The table covers 13 crystals of space group I4/mmm. Each row gives Poisson's ratio, Debye temperature and shear modulus as calculated with PBE, using VASP.

```
crystal,Poisson's ratio,elastic Debye temperature (K),shear modulus (GPa)
HfTi2C3,0.207,700.8,174.91
Sc2GaN3,0.219,761.2,133.96
Sr4P2O,0.228,327.0,33.41
YSc2InN4,0.233,630.7,113.40
Sn4PbSe5,0.255,228.9,28.14
Ba2SnO4,0.272,365.8,51.28
AlFe2W,0.276,470.2,115.60
CsK3I2Br2,0.281,125.6,5.49
Cs2CdCl4,0.309,146.4,7.26
Ti2Zn,0.313,389.1,47.98
BaCu2Se2,0.341,210.3,19.84
TiW2,0.375,268.9,58.36
Zr2N2O,0.379,391.5,38.96
```

The Debye temperature and the shear modulus mostly go together. A higher Debye temperature usually comes with a higher shear modulus. Compare Zr2N2O with TiW2. The Debye temperature is 391.5 K for Zr2N2O and 268.9 K for TiW2. The shear modulus is 38.96 GPa and 58.36 GPa. So Zr2N2O has the higher Debye temperature and yet the lower shear modulus.

Of all the crystals here, Sc2GaN3 comes out with the highest Debye temperature (761.2 K), while CsK3I2Br2 has the lowest (125.6 K). Of the crystals in the table, 3 contain nitrogen. Their mean Debye temperature is 594.5 K, against 323.3 K for the others.